### Data brief on crystals of space group Pm-3m: volumes per atom

This brief covers 17 crystals of space group Pm-3m. The volumes per atom in the table come from my RPBE calculations in VASP. The mean atomic mass needs no calculation. It is fixed by the formula.

```
crystal,mean atomic mass (u),volume per atom (Å³)
Na,22.99,44.2
Y,88.91,36.7
Pd3PbC,107.69,16.2
Be,9.01,10.5
Mo,95.95,18.0
Sc,44.96,27.6
Nb,92.91,20.6
Te,127.60,33.6
Ca3AsP,45.23,31.4
Cr,52.00,13.1
W,183.84,18.6
In,114.82,31.0
Ti3AlC,36.52,14.9
Cd,112.41,28.5
Pt,195.08,18.4
Ir,192.22,17.3
Hf,178.49,25.5
```

For volume per atom, the range runs from 10.5 Å³ for Be up to 44.2 Å³ for Na. I find no clear link between the volume per atom and the mean atomic mass for these crystals.

As is usual for RPBE, volumes come out slightly large and densities slightly low.